# Lattice parameter c, minimum optical phonon frequency and maximum zone-centre phonon frequency without LO shift of crystals of space group R-3m that contain boron: calculated values

The lattice parameter c, minimum optical phonon frequency and maximum zone-centre phonon frequency without LO shift of 6 crystals of space group R-3m that contain boron have been calculated with PBE, using VASP. The results are collected in the following table.

```
crystal  c (Å)  min. optical phonon at Γ (cm⁻¹)  max. phonon at Γ, no LO shift (cm⁻¹)
HfTiB2   16.09                            209.0                                509.94
InBN2    15.02                           −509.2                                618.92
TaNbB2   15.94                            183.3                                683.68
B6Sb     12.06                            159.2                                966.66
B6As     11.92                            225.0                               1001.53
B6P      11.85                            328.6                               1042.42
```

The maximum zone-centre phonon frequency without LO shift ranges from 509.94 cm⁻¹ for HfTiB2 to 1042.42 cm⁻¹ for B6P. Where the maximum zone-centre phonon frequency without LO shift is higher, the lattice parameter c is mostly smaller. This tendency is not followed by TaNbB2 and InBN2. Although TaNbB2 has the higher maximum zone-centre phonon frequency without LO shift (683.68 cm⁻¹, compared with 618.92 cm⁻¹ for InBN2), its lattice parameter c of 15.94 Å is larger than the 15.02 Å of InBN2. The maximum zone-centre phonon frequency without LO shift is seen to fall at every step of the series B6P 1042.42 cm⁻¹, B6As 1001.53 cm⁻¹, B6Sb 966.66 cm⁻¹, in which a single element is replaced by the next one down its group. Imaginary phonon frequencies are reported as negative values in the table below. Any structure for which such a value is found is not stable in the given form.